Each row of the table is one of 15 crystals of space group C2/m. The columns hold Debye temperature, shear modulus and density. These were obtained from calculations with MACE-MPA-0 in MACE.

\begin{tabular}{lrrr}
\hline
crystal & elastic Debye temperature (K) & shear modulus (GPa) & density (g/cm³) \\
\hline
Ir6Ru & 461 & 238 & 20.791 \\
W2MoSi6 & 654 & 193 & 8.621 \\
HfTa2Mo2C5 & 593 & 189 & 11.771 \\
Si3GeO8 & 1011 & 182 & 4.645 \\
Ti2NbVN4 & 702 & 129 & 6.363 \\
ZrNbCo4Si4 & 583 & 117 & 6.810 \\
Ta2NbAl9 & 570 & 117 & 6.305 \\
FeCoPt & 339 & 75 & 12.953 \\
Fe2Ni3Pt3 & 330 & 74 & 13.666 \\
YScSi2O7 & 593 & 62 & 3.629 \\
Sr4TiSnO8 & 460 & 60 & 5.235 \\
Co8BC3 & 436 & 58 & 7.787 \\
Zn6Se5S & 306 & 36 & 6.032 \\
Y4PIO4 & 333 & 36 & 5.127 \\
CsRbCa2Y2Te6 & 132 & 8 & 4.221 \\
\hline
\end{tabular}

The shear modulus is highest for Ir6Ru (238 GPa) and lowest for CsRbCa2Y2Te6 (8 GPa). Sorting by Debye temperature gives a rough picture of the shear modulus. Crystals with a higher Debye temperature mostly also have a higher shear modulus. Ti2NbVN4 and Ir6Ru are an example of an exception. Although the Debye temperature of Ti2NbVN4 is higher, at 702 K against 461 K, its shear modulus is lower, at 129 GPa against 238 GPa. For Ir6Ru the Debye temperature is 461 K, and for Sr4TiSnO8 it is 460 K. These are close. The shear modulus is 238 GPa and 60 GPa, which is a clear difference. The mean shear modulus is 35 GPa for the 3 crystals that contain yttrium and 122 GPa for all others.